Each of the 16 sheets that contain niobium in the table has been treated with PBEsol in VASP 6.6.1, and the work function and mean nearest-neighbour distance given there are the results of these calculations.

| crystal | work function (eV) | mean nearest-neighbour distance (Å) |
|---|---|---|
| Nb2PdTe6 | 4.62 | 2.704 |
| NbAlTe4 | 4.95 | 2.761 |
| NbWTe3S | 5.00 | 2.581 |
| Nb3SnSe6S2 | 5.16 | 2.560 |
| NbCoS4 | 5.20 | 2.305 |
| NbMoSe4 | 5.52 | 2.539 |
| Nb2TeSeS2 | 5.55 | 2.526 |
| Nb2CrS6 | 5.77 | 2.371 |
| NbW2S6 | 5.79 | 2.404 |
| NbSn3S8 | 5.82 | 2.515 |
| Nb2PbS6 | 5.92 | 2.507 |
| NbMoS4 | 6.03 | 2.410 |
| TaNb3S8 | 6.09 | 2.453 |
| NbWSO3 | 6.51 | 2.097 |
| NbMo3O8 | 7.26 | 2.025 |
| NbMoO4 | 7.38 | 2.029 |

At the upper end of the work function values stands NbMoO4 with 7.38 eV. The lower end is held by Nb2PdTe6, with 4.62 eV. Crystals with a larger work function tend to have a smaller mean nearest-neighbour distance. Counter to this trend, the work function of NbSn3S8 (5.82 eV) is larger than that of NbCoS4 (5.20 eV), and yet the mean nearest-neighbour distance of NbSn3S8 (2.515 Å) is larger than that of NbCoS4 (2.305 Å). Averaged over the 3 crystals that contain oxygen, the work function is 7.05 eV, whereas the others average 5.49 eV.